Crystals of space group I4/mmm and their volume per atom and density

Below, the table shows the volume per atom and density of 10 crystals of space group I4/mmm, as we calculate them with PBE in the unnamed code. Unlike the other columns, the mean atomic mass is not a calculated result but follows from the formula.

| crystal | volume per atom (Å³) | density (g/cm³) | mean atomic mass (u) |
|---|---|---|---|
| AlH7 | 6.15 | 1.1 | 4 |
| Ga2SnO3 | 17.69 | 4.8 | 51 |
| BeAg2F4 | 14.03 | 5.1 | 43 |
| Mg2Cd3O5 | 12.26 | 6.3 | 47 |
| WSi4 | 14.08 | 7.0 | 59 |
| Zr2MnN2 | 12.46 | 7.1 | 53 |
| ZnSi2Pb2 | 23.08 | 7.7 | 107 |
| Ti3W | 16.65 | 8.2 | 82 |
| ZrTl2F | 24.78 | 8.7 | 130 |
| Hf3Te | 22.11 | 12.4 | 166 |

The density and the mean atomic mass mostly rise together: a higher density usually comes with a higher mean atomic mass. Compared with Ga2SnO3, BeAg2F4 goes against the trend. It has a higher density, 5.1 g/cm³ instead of 4.8 g/cm³, and still its mean atomic mass of 43 u is lower than the 51 u of Ga2SnO3. The volume per atom explains the result. It is 17.69 Å³ for Ga2SnO3 and 14.03 Å³ for BeAg2F4. Density is mean atomic mass divided by this volume, so the roomier structure of Ga2SnO3 makes it the less dense crystal despite its heavier atoms. At 12.4 g/cm³, the density of Hf3Te is the highest density in the table. The lowest density belongs to AlH7, with 1.1 g/cm³.